The table below lists mean nearest-neighbour distance and density for 18 crystals of four elements, calculated with PBEsol+U in VASP. Note on the mass column: it is determined by the formula and involves no calculation. Keep in mind that a calculation like this says nothing about whether each crystal can actually be made, and some are purely hypothetical.

```
crystal,mean atomic mass (u),mean nearest-neighbour distance (Å),density (g/cm³)
SrZnCdAs2 (P3m1),83.05,2.72,5.9
CdCu2GeSe4 (I-42m),78.50,2.42,5.7
Cu2ZnSnSe4 (I-42m),78.38,2.42,5.8
ZnCd2SeS2 (Imm2),72.22,2.39,5.1
ZnCdSeS (R3m),72.21,2.42,5.2
Zn4CdSe4S (Imm2),72.19,2.40,5.4
TiSnPb2O6 (Pm),67.70,2.06,8.5
Ba2HfTiO6 (Fm-3m),59.70,2.19,7.3
ZnCdW2O8 (P2),56.12,1.89,8.0
Ba2TiSnO6 (Fm-3m),53.72,2.18,6.6
CdCu2SnO4 (C2/m),52.78,1.90,6.3
MgTiSb2S6 (R3),50.81,2.48,3.9
La2AlRuO6 (Fm-3m),50.19,2.04,7.3
Be4CdSe4S (Imm2),49.64,2.24,4.5
LuYAl2O6 (P4/mmm),41.38,1.98,7.0
Sr2ZrTiO6 (Fm-3m),41.03,2.15,5.2
LuTiAl2O6 (P4/mmm),37.28,1.96,6.5
ScZnAlO4 (R3m),28.76,1.92,4.5
```

The largest mean nearest-neighbour distance in the table belongs to SrZnCdAs2 (2.72 Å), the smallest to ZnCdW2O8 (1.89 Å). As a rule, mean atomic mass and mean nearest-neighbour distance go up together here: a higher mean atomic mass mostly comes with a larger mean nearest-neighbour distance. ZnCdW2O8 and Sr2ZrTiO6 do not fit the tendency. The mean atomic mass of ZnCdW2O8 is higher (56.12 u against 41.03 u), while its mean nearest-neighbour distance is smaller (1.89 Å against 2.15 Å).